We report here the volume per atom, density of states near the Fermi level and density of 11 crystals that contain germanium, each calculated with SCAN in GPAW 26.7.0.

<table>
<tr><th>crystal</th><th>volume per atom (Å³)</th><th>DOS within 0.2 eV of the Fermi level (states/eV per atom)</th><th>density (g/cm³)</th></tr>
<tr><td>Zn3Ge3B2C2 (P-6m2)</td><td>12.81</td><td>0.18</td><td>5.96</td></tr>
<tr><td>NiPd2PtGe4 (Pm)</td><td>15.19</td><td>0.30</td><td>10.34</td></tr>
<tr><td>Pd2PtIrGe4 (Pm)</td><td>15.63</td><td>0.28</td><td>11.83</td></tr>
<tr><td>SiGe (NiAs type)</td><td>17.73</td><td>0.34</td><td>4.72</td></tr>
<tr><td>CoNiSiGe (Pmm2)</td><td>11.72</td><td>0.49</td><td>7.74</td></tr>
<tr><td>NbGe3 (Pm-3n)</td><td>16.68</td><td>1.01</td><td>7.73</td></tr>
<tr><td>Ba3Al3SiGe2 (R32)</td><td>28.17</td><td>0.50</td><td>4.36</td></tr>
<tr><td>Ba3SiGe2Sn3 (R32)</td><td>31.87</td><td>0.44</td><td>5.45</td></tr>
<tr><td>VRuGe (P-6m2)</td><td>13.81</td><td>0.65</td><td>9.00</td></tr>
<tr><td>MoGe3 (Pm-3n)</td><td>15.65</td><td>0.48</td><td>8.33</td></tr>
<tr><td>Ge5Sn3 (P-43m)</td><td>27.08</td><td>0.05</td><td>5.51</td></tr>
</table>

Among the crystals listed, the highest density is found for Pd2PtIrGe4, at 11.83 g/cm³, while Ba3Al3SiGe2 has the lowest, at 4.36 g/cm³. Crystals with a larger volume per atom tend to have a lower density. Exceptions do occur. Pd2PtIrGe4 has a larger volume per atom than CoNiSiGe (15.63 Å³ against 11.72 Å³), yet its density is higher (11.83 g/cm³ against 7.74 g/cm³). Although Pd2PtIrGe4 has the larger volume per atom, it is the denser of the two because its atoms are heavier on average (111.33 u against 54.59 u for CoNiSiGe). Density is the mean atomic mass divided by the volume per atom, so the higher mean mass outweighs the larger volume. A mean density of 5.57 g/cm³ is found for the 4 crystals that contain silicon, and one of 8.39 g/cm³ for all others.